Below are 8 germanium-doped crystals with their density of states near the Fermi level, substitution energy and change in volume per atom, as calculated in the unnamed code with PBEsol.

| crystal | crystal structure | defect | DOS within 0.4 eV of the Fermi level (states/eV per atom) | substitution energy (eV) | change in volume (%) |
|---|---|---|---|---|---|
| Ta2GaC | P6_3/mmc | Ge-doped, cell of 32 atoms | 0.4 | 4.8 | 3.61 |
| WP2 | Cmc2_1 | Ge-doped, cell of 36 atoms | 0.2 | 1.0 | 0.63 |
| Mo5Si3 | I4/mcm | Ge-doped, cell of 48 atoms | 0.6 | 0.9 | 0.34 |
| AlRu | CsCl type | Ge-doped, cell of 32 atoms | 0.7 | 0.3 | 0.00 |
| NbAlRu2 | Heusler | Ge-doped, cell of 32 atoms | 0.3 | 0.8 | -0.13 |
| Ni3Cu3Sb2 | P-4m2 | Ge-doped, cell of 32 atoms | 0.5 | -0.4 | -1.57 |
| In2SbAs | R3m | Ge-doped, cell of 28 atoms | 0.1 | 0.6 | -1.60 |
| BaBiO3 | R-3 | Ge-doped, cell of 30 atoms | 0.1 | -1.5 | -4.79 |

On the whole, the substitution energy and the change in volume per atom go up together: a higher substitution energy tends to come with a larger change in volume per atom. Ge-doped NbAlRu2 and Ge-doped AlRu do not follow this. The substitution energy of Ge-doped NbAlRu2 is higher (0.8 eV versus 0.3 eV), but its change in volume per atom of -0.13 % is smaller than the 0.00 % of Ge-doped AlRu. The substitution energy ranges from -1.5 eV for Ge-doped BaBiO3 up to 4.8 eV for Ge-doped Ta2GaC.

The defect energies refer to neutral defects, with atoms taken from or given to the pure elements.